We calculated the Debye temperature and mean nearest-neighbour distance for 6 crystals of space group P2/m that contain platinum using SevenNet-l3i5 in SevenNet, and the results are gathered in the table.

| crystal | elastic Debye temperature (K) | mean nearest-neighbour distance (Å) |
|---|---|---|
| Ni2PtSi4Ge | 331 | 2.3455 |
| Al7Co5Pt2 | 371 | 2.4633 |
| Al7Co3Ni2Pt2 | 319 | 2.4805 |
| Al7Ni5Pt2 | 279 | 2.5036 |
| Co2CuPt | 329 | 2.5626 |
| CoNiPt2 | 308 | 2.6297 |

The largest mean nearest-neighbour distance in the table belongs to CoNiPt2, at 2.6297 Å. At the other end, Ni2PtSi4Ge has the smallest mean nearest-neighbour distance, at 2.3455 Å. The mean nearest-neighbour distance mostly runs against the Debye temperature. Crystals whose Debye temperature is higher generally show a smaller mean nearest-neighbour distance. The trend does not hold for Al7Co5Pt2 compared with Ni2PtSi4Ge. Although Al7Co5Pt2 has the higher Debye temperature, 371 K against 331 K, its mean nearest-neighbour distance of 2.4633 Å is larger than the 2.3455 Å of Ni2PtSi4Ge.